Here 15 crystals of space group Fm-3m appear with their formation energy, net spin moment per atom and mean nearest-neighbour distance, each computed with r2SCAN using VASP.

```
crystal     formation energy (eV/atom)  net moment per atom (μB)  mean nearest-neighbour distance (Å)
Ba2TaRuO6                       -2.783                     0.100                                 2.18
Sr2WMoO6                        -2.666                     0.199                                 2.14
Sr2TiCrO6                       -3.086                     0.200                                 2.08
Ba2HfRuO6                       -2.917                     0.200                                 2.19
Ba2LuRuO6                       -2.798                     0.300                                 2.18
Ba2ScRuO6                       -2.807                     0.300                                 2.16
Sr2CoWO6                        -2.622                     0.300                                 2.11
Sr2FeWSe6                       -0.843                     0.399                                 2.71
Mg2FeCl6                        -1.033                     0.474                                 2.54
La2AlFeSe6                      -1.175                     0.485                                 2.66
LaAl2FeO6                       -2.731                     0.500                                 2.01
Cs2CoF6                         -2.512                     0.556                                 2.15
Na2CoF6                         -2.325                     0.556                                 2.03
Rb2CoF6                         -2.493                     0.556                                 2.11
Ni3Pd                            0.133                     0.593                                 2.49
```

Ni3Pd has the largest net spin moment per atom in the table, 0.593 μB, and Ba2TaRuO6 the smallest, 0.100 μB. The table shows a tendency for the net spin moment per atom to increase with the formation energy. Compare Sr2FeWSe6 with Cs2CoF6: Sr2FeWSe6 has the higher formation energy (-0.843 eV/atom versus -2.512 eV/atom) but the smaller net spin moment per atom (0.399 μB versus 0.556 μB).